## Crystals that contain tin: densities of states near the Fermi level

This table lists the densities of states near the Fermi level of 8 crystals that contain tin, which I calculated with optB88-vdW in VASP. I took the crystal structures as relaxed with LDA and did not relax them again. Unlike the other columns, the mean atomic mass needs no calculation beyond the formula.

| crystal | structure | mean atomic mass (u) | DOS within 0.2 eV of the Fermi level (states/eV per atom) |
|---|---|---|---|
| SnPbSb2 | R3m | 142 | 0.524 |
| NiAuSn8 | C222 | 121 | 0.381 |
| Hf3Ge2Sn2C3 | R3m | 95 | 0.291 |
| Nb3Ge2Sn2C3 | R3m | 70 | 0.685 |
| SiSn2C | R3m | 69 | 0.210 |
| Si3Ge4Sn | P3m1 | 62 | 0.095 |
| SnGeSiC | P3m1 | 58 | 0.212 |
| Si3Ge2Sn2C3 | R3m | 50 | 0.168 |

As a rule, the mean atomic mass is higher where the density of states near the Fermi level is higher, though not in every case. Compare Nb3Ge2Sn2C3 with NiAuSn8. With 0.685 states/eV per atom against 0.381 states/eV per atom, Nb3Ge2Sn2C3 has a higher density of states near the Fermi level, yet its mean atomic mass of 70 u is lower than the 121 u of NiAuSn8. Of the crystals in the table, 4 contain silicon. Their mean density of states near the Fermi level is 0.171 states/eV per atom, while the others average 0.470 states/eV per atom. Of all the crystals here, Nb3Ge2Sn2C3 has the highest density of states near the Fermi level (0.685 states/eV per atom) and Si3Ge4Sn the lowest density of states near the Fermi level (0.095 states/eV per atom).